This data set holds 12 films that contain sulfur with their electron affinity, ionisation energy and minimum direct gap, all calculated with MS2 using VASP. All crystal structures came from an earlier relaxation with PBEsol.

| crystal | crystal structure | film | electron affinity (eV) | ionisation energy (eV) | minimum direct gap (eV) |
|---|---|---|---|---|---|
| KCSN(010) | – | 13 Å, S at the surface | 1.5 | 6.103 | 4.7 |
| K4SeC4S3N4(010) | – | 13 Å, Se at the surface | 1.6 | 6.056 | 4.5 |
| MgS(001) | rock salt | 12.9 Å | 2.4 | 5.683 | 3.8 |
| Si5S2O8(001) | – | 9 Å, S at the surface | 4.0 | 7.314 | 3.4 |
| SiS2(110) | I-42d | 7.6 Å | 4.3 | 6.944 | 2.7 |
| Zr3S2O4(100) | – | 8 Å, S at the surface | 5.1 | 6.814 | 2.1 |
| Pb5SeS4(11-20) | R-3m | 4.2 Å | 3.0 | 4.930 | 1.9 |
| KLiZnS2(100) | I-4m2 | 5.9 Å | 2.9 | 4.565 | 1.7 |
| Sn2SeS(11-20) | R-3m | 4.1 Å | 3.6 | 5.031 | 1.6 |
| In2SeS(100) | Pmn2_1 | 8.1 Å | 4.4 | 5.552 | 1.4 |
| GePbSeS(110) | Pmn2_1 | 7.6 Å | 3.6 | 4.312 | 1.0 |
| RuS2(110) | Pa-3 | 7.9 Å | 4.5 | 4.868 | 0.4 |

A higher ionisation energy tended to go with a larger minimum direct gap in this table. An example that did not follow was Si5S2O8(001) against KCSN(010). The ionisation energy was 7.314 eV for Si5S2O8(001) and 6.103 eV for KCSN(010), yet the minimum direct gap of Si5S2O8(001) (3.4 eV) was smaller than that of KCSN(010) (4.7 eV). The highest ionisation energy in the table belonged to Si5S2O8(001) (7.314 eV), the lowest to GePbSeS(110) (4.312 eV). Averaged over the 5 crystals that contain selenium, the ionisation energy was 5.176 eV. For the remaining crystals the mean was 6.042 eV.